Crystals with the rutile structure: lattice parameters a

The following table covers 6 crystals with the rutile structure. The lattice parameters a given there were calculated in the unnamed code with LDA. I should add that the mean atomic mass comes from the formula, not from the calculations.

```
crystal  mean atomic mass (u)  a (Å)
MgC2                     16.1  3.884
SiO2                     20.0  4.155
TiO2                     26.6  4.548
NiF2                     32.2  4.535
RuO2                     44.4  4.427
SnO2                     50.2  4.722
```

Crystals with a larger lattice parameter a tend, on the whole, to have a higher mean atomic mass as well. An exception can be seen in TiO2, whose lattice parameter a (4.548 Å) is larger than that of RuO2 (4.427 Å), while its mean atomic mass (26.6 u) is lower than that of RuO2 (44.4 u). The lattice parameter a ranges from 3.884 Å for MgC2 to 4.722 Å for SnO2.